Films that contain aluminium, calculated band gap and electron affinity

Given below: band gap and electron affinity of 9 films that contain aluminium. All values were calculated with PBE, using CP2K. The crystal structures were relaxed beforehand with PBEsol.

```
crystal	crystal structure	film	band gap (eV)	electron affinity (eV)
ScAlMgO4(11-20)	R3m	4.9 Å	3.4	1.9
LiAlO2(001)	P4_12_12	4.7 Å	3.5	2.6
GaAlAs2(11-20)	P3m1	4.0 Å	1.9	3.8
Al2GaAs3(11-20)	P3m1	4.0 Å	1.8	3.8
Al3As2P(11-20)	P3m1	4.0 Å	2.1	3.9
AlInP2(11-20)	R3m	4.0 Å	2.1	3.9
AlBP2(11-20)	R3m	5.3 Å	0.6	4.0
Al4GaAs5(100)	Imm2	8.0 Å	1.2	4.2
AlGa4As5(100)	Imm2	6.0 Å	0.2	4.8
```

Range of the electron affinity: from 1.9 eV for ScAlMgO4(11-20) to 4.8 eV for AlGa4As5(100). Electron affinity and band gap mostly run opposite: a larger electron affinity usually means a smaller band gap.

Counterexample: Al3As2P(11-20) and Al2GaAs3(11-20). Electron affinity: 3.9 eV and 3.8 eV. Band gap: 2.1 eV and 1.8 eV. So Al3As2P(11-20) has the larger electron affinity and yet the larger band gap. Mean electron affinity: 4.1 eV for the 5 crystals that contain arsenic, 3.1 eV for the rest.